### Calculated minimum direct gap, ionisation energy and electron affinity of films that contain germanium

The table below lists the minimum direct gap, ionisation energy and electron affinity of 11 films that contain germanium, as they were calculated with WC in GPAW. The crystal structures had been relaxed beforehand with r2SCAN.

| crystal | crystal structure | film | minimum direct gap (eV) | ionisation energy (eV) | electron affinity (eV) |
|---|---|---|---|---|---|
| Ge2BiSbTe5(010) | Cm | 9.1 Å | 0.2 | 4.52 | 4.4 |
| Si4GeSn(010) | Imm2 | 18.0 Å, H-capped | 0.3 | 4.08 | 3.8 |
| GePb3C2(11-20) | P3m1 | 5.9 Å | 0.5 | 4.03 | 3.6 |
| GePb2C(11-20) | R3m | 4.0 Å | 0.5 | 4.35 | 3.9 |
| Mg2Ge(111) | antifluorite | 14.7 Å | 0.7 | 3.21 | 2.9 |
| Si3GeSn2(11-20) | P3m1 | 8.2 Å, H-capped | 1.0 | 4.39 | 3.4 |
| SiGe(010) | Ama2 | 11.1 Å, H-capped | 1.1 | 4.67 | 3.6 |
| TiGeO4(010) | Cmmm | 13.0 Å | 1.3 | 7.75 | 6.4 |
| SiGeO4(100) | Cmmm | 12.1 Å | 2.7 | 8.01 | 5.3 |
| ZrGeO4(010) | P2_1/c | 4.7 Å | 2.9 | 7.49 | 4.6 |
| Al2SiGeO7(010) | Cm | 7.8 Å | 3.0 | 7.35 | 4.4 |

In most cases, a crystal with a higher ionisation energy than another also had a larger minimum direct gap. This did not hold for Ge2BiSbTe5(010) and Mg2Ge(111). The ionisation energy of Ge2BiSbTe5(010) was higher (4.52 eV against 3.21 eV), while its minimum direct gap was smaller (0.2 eV against 0.7 eV).

A further exception was TiGeO4(010). Its ionisation energy (7.75 eV) was higher than that of Al2SiGeO7(010) (7.35 eV), yet its minimum direct gap (1.3 eV) was smaller than the 3.0 eV found for Al2SiGeO7(010). The minimum direct gap ranged from 0.2 eV for Ge2BiSbTe5(010) to 3.0 eV for Al2SiGeO7(010). Splitting the table into the 4 crystals that contain oxygen and the rest gave mean values of the minimum direct gap of 2.5 eV and 0.6 eV, respectively.